# Barium vacancies compared by maximum shift of a host atom and maximum gap near the Fermi level

The maximum shift of a host atom and maximum gap near the Fermi level listed here for 14 barium vacancies are calculated values (PBE, the unnamed code).

```
crystal       crystal structure                                       defect  max. shift of a host atom (Å)  max. gap near the Fermi level (eV)
Ba2Sr2RuMoO8               Amm2   Ba vacancy (site 1 of 2), cell of 27 atoms                           0.18                               0.265
Ba2MnO3                    C2/c   Ba vacancy (site 1 of 2), cell of 23 atoms                           0.53                               0.347
Ba4Cu2S3O3                   Cm   Ba vacancy (site 4 of 4), cell of 35 atoms                           0.59                               0.507
K2BaSi4                    Ima2  Ba vacancy (16-fold site), cell of 27 atoms                           0.99                               0.803
BaS2                       C2/c                 Ba vacancy, cell of 23 atoms                           0.16                               1.396
Ba2NaCu2AgO4                P-1                 Ba vacancy, cell of 29 atoms                           1.20                               1.767
Ba2CaMoO6                  I4/m                 Ba vacancy, cell of 29 atoms                           0.31                               2.087
BaTiO3                     P4mm                 Ba vacancy, cell of 39 atoms                           0.07                               2.101
Ba2SrTi3O9                 Pmm2                 Ba vacancy, cell of 29 atoms                           0.13                               2.121
BaLi2GeS4                 I-42m                 Ba vacancy, cell of 31 atoms                           0.15                               2.291
Ba2TaBiO6                  Pmm2                 Ba vacancy, cell of 29 atoms                           0.63                               2.499
Ba3CaCl4F4                 I4mm   Ba vacancy (site 1 of 2), cell of 23 atoms                           1.91                               2.792
Ba2LaTaO6                   R-3                 Ba vacancy, cell of 29 atoms                           0.22                               3.800
BaLiF3         cubic perovskite                 Ba vacancy, cell of 39 atoms                           0.14                               7.159
```

A plot of maximum gap near the Fermi level against maximum shift of a host atom for these crystals would show scatter rather than a trend. The maximum shift of a host atom is largest for the Ba vacancy in Ba3CaCl4F4 (1.91 Å) and smallest for the Ba vacancy in BaTiO3 (0.07 Å).